## Values of density of states near the Fermi level and work function for films with (100) faces

Calculations with PBE in GPAW yield the density of states near the Fermi level and work function of the 8 films with (100) faces in the table.

```json
[
  {"crystal": "ZrGa3(100)", "crystal structure": "I4/mmm", "film": "3.9 Å", "DOS within 0.2 eV of the Fermi level (states/eV per atom)": 0.73, "work function (eV)": 3.87},
  {"crystal": "Ni2PbSb3(100)", "crystal structure": "–", "film": "10 Å, Pb at the surface", "DOS within 0.2 eV of the Fermi level (states/eV per atom)": 0.64, "work function (eV)": 4.03},
  {"crystal": "CoB(100)", "crystal structure": "–", "film": "8 Å, Co at the surface", "DOS within 0.2 eV of the Fermi level (states/eV per atom)": 0.77, "work function (eV)": 4.35},
  {"crystal": "NbGa3(100)", "crystal structure": "I4/mmm", "film": "7.7 Å", "DOS within 0.2 eV of the Fermi level (states/eV per atom)": 0.57, "work function (eV)": 4.39},
  {"crystal": "TiCoSi(100)", "crystal structure": "Pnma", "film": "6.1 Å", "DOS within 0.2 eV of the Fermi level (states/eV per atom)": 0.93, "work function (eV)": 4.62},
  {"crystal": "WSiGe(100)", "crystal structure": "–", "film": "8 Å, Ge at the surface", "DOS within 0.2 eV of the Fermi level (states/eV per atom)": 0.56, "work function (eV)": 4.82},
  {"crystal": "CoCu(100)", "crystal structure": "C2/m", "film": "16.5 Å", "DOS within 0.2 eV of the Fermi level (states/eV per atom)": 0.90, "work function (eV)": 4.84},
  {"crystal": "IrSi(100)", "crystal structure": "–", "film": "8 Å, Si at the surface", "DOS within 0.2 eV of the Fermi level (states/eV per atom)": 0.64, "work function (eV)": 4.99}
]
```

In the table, the highest density of states near the Fermi level belongs to TiCoSi(100) (0.93 states/eV per atom) and the lowest density of states near the Fermi level to WSiGe(100) (0.56 states/eV per atom). No clear relation between work function and density of states near the Fermi level emerges from the table. Among the crystals, 3 contain cobalt. Their mean density of states near the Fermi level is 0.87 states/eV per atom, that of the others 0.63 states/eV per atom. Although the work function of CoB(100) (4.35 eV) is close to that of NbGa3(100) (4.39 eV), their density of states near the Fermi level differs clearly: 0.77 states/eV per atom against 0.57 states/eV per atom.